This entry lists 8 crystals that contain lutetium together with their band gaps, which I obtained from PBE+D3(BJ) calculations in GPAW. I used structures relaxed with PBE as input for these calculations. The mean atomic mass is determined by the formula and is not a computed result.

| crystal | structure | band gap (eV) | mean atomic mass (u) |
|---|---|---|---|
| Lu2CdS4 | spinel | 1.12 | 84.4 |
| LuGaO3 | R3c | 3.04 | 58.5 |
| LuGa3 | Cu3Au type | 0.00 | 96.0 |
| LuAlGa2O6 | Cm | 2.48 | 43.7 |
| LaLuAl2O6 | R3 | 5.09 | 46.4 |
| LuTl3 | Cu3Au type | 0.00 | 197.0 |
| LuIn3 | Cu3Au type | 0.00 | 129.9 |
| LuAl3 | Cu3Au type | 0.00 | 64.0 |

As a rule, a larger band gap goes with a lower mean atomic mass in this table. Lu2CdS4 does not fit this: its band gap is larger than that of LuAl3 (1.12 eV against 0.00 eV), yet its mean atomic mass is higher (84.4 u against 64.0 u). Mean band gap: 3.54 eV over the 3 crystals that contain oxygen, 0.22 eV over the rest. I expect these PBE+D3(BJ) band gaps to be smaller than measured ones, as is usual for this method.